# Crystals of space group I4/mmm that contain phosphorus compared by bulk modulus and lattice parameter a

Calculations with PET-MAD-S 1.6 in UPET gave the bulk modulus and lattice parameter a of the 7 crystals of space group I4/mmm that contain phosphorus in this table.

```
crystal	bulk modulus (GPa)	a (Å)
Lu2Sc2AsP3	93.66	5.457
YSc2InP4	90.86	5.485
Lu2Sc2As3P	88.97	5.543
In3AsP2	72.35	3.932
BaGe2P2	41.61	4.716
Sr2ZnP2	38.74	4.399
Pb4P	29.56	3.625
```

Where the bulk modulus is higher, the lattice parameter a tends to be larger as well. Lu2Sc2AsP3 breaks this tendency: its bulk modulus is higher than that of Lu2Sc2As3P (93.66 GPa against 88.97 GPa), yet its lattice parameter a is smaller (5.457 Å against 5.543 Å). At 93.66 GPa, the bulk modulus of Lu2Sc2AsP3 is the highest. At 29.56 GPa, that of Pb4P is the lowest. Those that contain scandium, 3 in all, average 91.16 GPa in bulk modulus. The remaining crystals average 45.56 GPa.